## Crystals of space group P31m that contain bismuth: density and lattice parameter a

For 6 crystals of space group P31m that contain bismuth, the table gives the density and lattice parameter a as obtained from MACE-MPA-0 calculations carried out with MACE. Unlike the other columns, the mean atomic mass needs no calculation. It is fixed by the formula alone.

| crystal | density (g/cm³) | a (Å) | mean atomic mass (u) |
|---|---|---|---|
| Cd2BiTe6N | 6.82 | 7.35 | 121 |
| Cd2BiPTe6 | 6.38 | 7.26 | 123 |
| Cd2BiAsTe6 | 6.45 | 7.25 | 127 |
| NiBi2 | 10.63 | 6.45 | 159 |
| PdBi2 | 11.01 | 6.70 | 175 |
| PtBi2 | 12.48 | 6.73 | 204 |

The lattice parameter a ranges from 6.45 Å for NiBi2 to 7.35 Å for Cd2BiTe6N. There is a general tendency in the table for the mean atomic mass to be lower when the lattice parameter a is larger. PtBi2 and NiBi2 go against this trend. PtBi2 has the larger lattice parameter a of the two (6.73 Å against 6.45 Å), yet its mean atomic mass, 204 u, is higher than that of NiBi2, 159 u. The series NiBi2 6.45 Å, PdBi2 6.70 Å, PtBi2 6.73 Å replaces a single element by the next one down its group, and each step raises the lattice parameter a. If we separate the 3 crystals that contain tellurium from the others, their mean lattice parameter a is 7.29 Å against 6.63 Å.